# Crystals of two elements: density and transverse speed of sound

The 10 crystals of two elements in the table below are compared by their density and transverse speed of sound. Every entry is a calculated value, obtained with PET-OMat-S as implemented in UPET.

```
crystal              density (g/cm³)  transverse speed of sound (km/s)
Si7Sn (P-4m2)                  2.968                               4.1
SiSb (rock salt)               5.556                               2.2
MgAg2 (cubic Laves)            6.684                               1.6
FeCo4 (C2/m)                   8.769                               3.0
HfP (rock salt)                9.691                               2.8
PtSi (Pnma)                   12.102                               2.2
RhW (P4/mmm)                  15.930                               3.0
FeAu3 (Cu3Au type)            15.942                               0.9
Co4Pt5 (I4/mmm)               16.277                               2.3
TaIr5 (C2/m)                  21.091                               2.9
```

Among these crystals, Si7Sn has the highest transverse speed of sound, at 4.1 km/s, and FeAu3 the lowest, at 0.9 km/s. In this table, the density and the transverse speed of sound show no clear relation to each other. Similar densities of 15.930 g/cm³ and 15.942 g/cm³ conceal a clear difference in transverse speed of sound between RhW and FeAu3: 3.0 km/s compared with 0.9 km/s.